The table gives Fermi velocity and basal-plane Drude plasma energy of 9 crystals of space group I4/mmm. These are calculated values, obtained with PBEsol in the unnamed code.

| crystal | mean Fermi velocity (×10⁵ m/s) | basal-plane Drude plasma energy (eV) |
|---|---|---|
| Pt2Si | 10.518 | 6.03 |
| LuC2 | 10.267 | 7.09 |
| Cu3Au | 10.226 | 7.78 |
| AgSn3 | 10.218 | 7.95 |
| Rb | 7.317 | 3.80 |
| HfAl2 | 5.695 | 5.68 |
| HfF2 | 3.739 | 3.06 |
| V2Al | 2.822 | 4.69 |
| MgZr3 | 2.642 | 2.60 |

The basal-plane Drude plasma energy ranges from 2.60 eV for MgZr3 to 7.95 eV for AgSn3. In most cases, a higher Fermi velocity goes with a higher basal-plane Drude plasma energy. The trend fails for Pt2Si and AgSn3. Of the two, Pt2Si has the higher Fermi velocity, at 10.518 ×10⁵ m/s against 10.218 ×10⁵ m/s. Yet its basal-plane Drude plasma energy of 6.03 eV is lower than the 7.95 eV of AgSn3.